This table covers 7 sheets that contain iodine. For each crystal it gives mean nearest-neighbour distance and interlayer binding energy, as calculated with PBE+D3(BJ) in VASP 6.6.1.

| crystal | form | mean nearest-neighbour distance (Å) | binding energy of the two layers (J/m²) |
|---|---|---|---|
| Zn2PI | parallel, I over P | 2.41 | 0.22 |
| Cd2AsI | turned 180°, I over a hollow | 2.69 | 0.28 |
| PbI2 | parallel, I over Pb | 3.24 | 0.19 |
| NbIN | parallel, I over Nb | 2.35 | 0.50 |
| MgI2 | parallel, I over I | 2.91 | 0.14 |
| CdI2 | parallel, I over I | 3.00 | 0.14 |
| Al2GePbI2 | turned 180°, I over Al | 2.83 | 0.27 |

The mean nearest-neighbour distance is largest for PbI2 (3.24 Å). It is smallest for NbIN (2.35 Å). Crystals with a higher interlayer binding energy mostly have a smaller mean nearest-neighbour distance. The rule has exceptions. The tendency fails for PbI2 and MgI2. The interlayer binding energy is 0.19 J/m² for PbI2 and 0.14 J/m² for MgI2. The mean nearest-neighbour distance is 3.24 Å for PbI2 and 2.91 Å for MgI2, so that of PbI2 is larger.